Band gaps of crystals that contain yttrium

For 8 crystals that contain yttrium, the band gaps were calculated with revPBE using GPAW, and the results are collected in the table below. The crystal structures had been relaxed with PBEsol before these calculations were carried out. The mean atomic mass needs no calculation, since it follows from the formula alone.

| crystal | mean atomic mass (u) | band gap (eV) |
|---|---|---|
| YNbO4 (P2/c) | 41 | 3.4 |
| Y3NbO7 (Cmcm) | 43 | 2.9 |
| RbYS2 (R-3m) | 60 | 2.4 |
| CaY2Te2Se2 (P2/m) | 90 | 1.0 |
| YScInN3 (Cmcm) | 48 | 0.6 |
| YNi2 (cubic Laves) | 69 | 0.0 |
| Y4BiSbS3 (P-6m2) | 87 | 0.0 |
| Y8Bi3SbS6 (P-6m2) | 92 | 0.0 |

On the whole, the band gap is smaller where the mean atomic mass is higher. The trend does not hold everywhere. Compare CaY2Te2Se2 and YNi2, with a mean atomic mass of 90 u and 69 u respectively. Although CaY2Te2Se2 has the higher mean atomic mass, its band gap of 1.0 eV is larger than the 0.0 eV found for YNi2.